Calculated volumes per atom of crystals of space group Fm-3m

Given: the volumes per atom of 16 crystals of space group Fm-3m, as calculated with RPBE in VASP 6.6.1. The mean atomic mass follows directly from the formula and is not a calculated value.

| crystal | mean atomic mass (u) | volume per atom (Å³) |
|---|---|---|
| Cs2TaBiS6 | 84.8 | 29.849 |
| Sr2CuWSe6 | 89.6 | 26.160 |
| Cs2TaNbS6 | 73.2 | 24.898 |
| Cs2TaVS6 | 69.0 | 23.757 |
| W3Mo | 161.9 | 16.084 |
| Ba2YNbO6 | 55.2 | 15.938 |
| AlW3 | 144.6 | 15.829 |
| Li3Ge | 23.4 | 15.606 |
| CuW3 | 153.8 | 15.375 |
| Cu6PtAs | 81.4 | 13.544 |
| Cu6PdPt | 85.3 | 13.327 |
| Sr2CuWO6 | 51.9 | 13.246 |
| NiCu6Pt | 79.4 | 12.780 |
| LaYTi2O6 | 42.0 | 12.387 |
| SrMgTi2O6 | 30.4 | 12.097 |
| NbW7C8 | 92.2 | 10.708 |

At 29.849 Å³, the volume per atom of Cs2TaBiS6 is the largest. At 10.708 Å³, that of NbW7C8 is the smallest. No clear link between mean atomic mass and volume per atom appears in these data. Cs2TaBiS6 and Cu6PdPt nearly match in mean atomic mass (84.8 u, 85.3 u). In volume per atom they clearly do not (29.849 Å³, 13.327 Å³). For the 3 crystals that contain sulfur, the mean volume per atom is 26.168 Å³. For the rest it is 14.852 Å³.